**Calculated values: change in volume per atom and maximum atomic spin moment of point defects in crystals that contain vanadium**

This table gives calculated change in volume per atom and maximum atomic spin moment for 12 point defects in crystals that contain vanadium. The calculations used PBEsol and were run in VASP 6.6.1.

```
crystal    crystal structure                      defect  change in volume (%)  max. spin moment of an atom (μB)
VFeRu2               Heusler                      25% Ta                 2.682                             2.986
VOF                     R-3m  Ti-doped, cell of 24 atoms                 0.592                             1.957
Ti3VSi4                 Pmmm                    8.33% Mn                -1.129                             1.901
TiVO3                    R3c  Mg-doped, cell of 40 atoms                 0.271                             1.740
VWN2                   P-6m2                    11.1% Co                 0.029                             1.476
VPt3              Cu3Au type                      25% Ti                 0.675                             1.382
Li7VAs4                 C2/c  Te-doped, cell of 24 atoms                 3.317                             0.986
VNiSi           half-Heusler                    12.5% Fe                -0.534                             0.789
VPtSi           half-Heusler                      25% Al                 0.714                             0.783
VPbO3                   P4mm                     16.7% N                -5.523                             0.480
TaNbV2O10                 P4                       10% N                 0.646                             0.441
YVO4                I4_1/amd  Ge-doped, cell of 36 atoms                 0.384                             0.143
```

For the crystals listed, the change in volume per atom varies without any clear dependence on the maximum atomic spin moment. The largest maximum atomic spin moment belongs to VFeRu2 with 25% Ta (2.986 μB), the smallest to Ge-doped YVO4 (0.143 μB).